## Table of density, band gap and volume per atom for crystals that contain caesium

The following data cover 15 crystals that contain caesium. Their density, band gap and volume per atom were calculated with vdW-DF-cx, using SIESTA 5.4.2. The mean atomic mass is not a calculated result but follows from the formula.

```
crystal,structure,density (g/cm³),mean atomic mass (u),band gap (eV),volume per atom (Å³)
CsSnI3,cubic perovskite,4.4,126.46,0.30,48.10
CsCdSb,P4/nmm,5.7,122.36,0.00,35.77
CsYHgSe3,Cmcm,6.0,109.89,1.54,30.36
CsSnBr3,cubic perovskite,4.1,98.27,0.52,39.85
Cs2Y2Hg2Se3S3,Cm,5.6,98.16,1.74,29.25
Cs2Y2Hg2SeS5,Amm2,5.3,90.34,1.96,28.20
Cs2PbO3,Cmc2_1,6.4,86.84,1.42,22.43
CsYHgS3,Cmcm,5.2,86.43,2.12,27.51
Cs2AgBiCl6,Fm-3m,4.2,79.54,1.70,31.26
CsRbCl2,P4/mmm,3.9,72.32,5.31,31.01
Cs2AgSbCl6,Fm-3m,3.9,70.81,1.26,30.36
Cs2SnCl6,Fm-3m,3.6,66.36,2.19,31.03
Cs2AgAsCl6,Fm-3m,3.9,66.13,1.12,28.06
Cs2NaLaCl6,Fm-3m,3.2,64.04,4.86,32.98
CsSrF3,R-3c,4.3,55.50,6.60,21.40
```

The highest density in the table belongs to Cs2PbO3, at 6.4 g/cm³, and the lowest to Cs2NaLaCl6, at 3.2 g/cm³. Where the mean atomic mass is higher, the density is generally higher too. The tendency does not hold for CsSnI3 and Cs2PbO3. Here the crystal with the higher mean atomic mass, CsSnI3 (126.46 u against 86.84 u), has the lower density (4.4 g/cm³ against 6.4 g/cm³). The lower density of CsSnI3 compared with Cs2PbO3, despite its heavier atoms, comes from its larger volume per atom, 48.10 Å³ as opposed to 22.43 Å³. Density is mean atomic mass over volume per atom. The 6 crystals that contain chlorine have a mean density of 3.8 g/cm³, against 5.2 g/cm³ for the rest.